Calculated change in volume per atom and distance to the site's neighbours of point defects in crystals that contain yttrium

For 8 point defects in crystals that contain yttrium, the change in volume per atom and distance to the site's neighbours were calculated with PBEsol using VASP, and the results are collected below.

| crystal | crystal structure | defect | change in volume (%) | mean distance to neighbours (Å) |
|---|---|---|---|---|
| Y2Sc3Al2N7 | R3m | 14.3% Si | 8.998 | 2.8252 |
| Y2ScIn3N6 | C2 | 16.7% C | 1.820 | 2.3830 |
| YIn3N4 | Pm-3m | O-doped, cell of 32 atoms | 1.030 | 2.4103 |
| YNi2Si2 | I4/mmm | 10% Cu | 0.453 | 2.3319 |
| YTlS2 | R-3m | 14.3% Sn | −0.336 | 2.7079 |
| YZnPt | I4mm | 11.1% Cu | −0.494 | 3.1012 |
| YRh3B | Pm-3m | Hf-doped, cell of 35 atoms | −0.752 | 2.8560 |
| YIr2Si2 | P4/nmm | Zr-doped, cell of 30 atoms | −0.814 | 3.1300 |

- Crystals with a larger distance to the site's neighbours tend to have a smaller change in volume per atom.
- The trend does not hold for Y2Sc3Al2N7 with 14.3% Si and YNi2Si2 with 10% Cu, among others: Y2Sc3Al2N7 with 14.3% Si has the larger distance to the site's neighbours of the two (2.8252 Å against 2.3319 Å) but a larger change in volume per atom (8.998 % against 0.453 %).
- For Y2Sc3Al2N7 with 14.3% Si and Hf-doped YRh3B, the distance to the site's neighbours is almost the same, 2.8252 Å and 2.8560 Å, whereas the change in volume per atom is clearly different, 8.998 % and −0.752 %.
- Grouping the crystals by whether they contain nitrogen gives a mean change in volume per atom of 3.949 % for the 3 that do and −0.389 % for the others.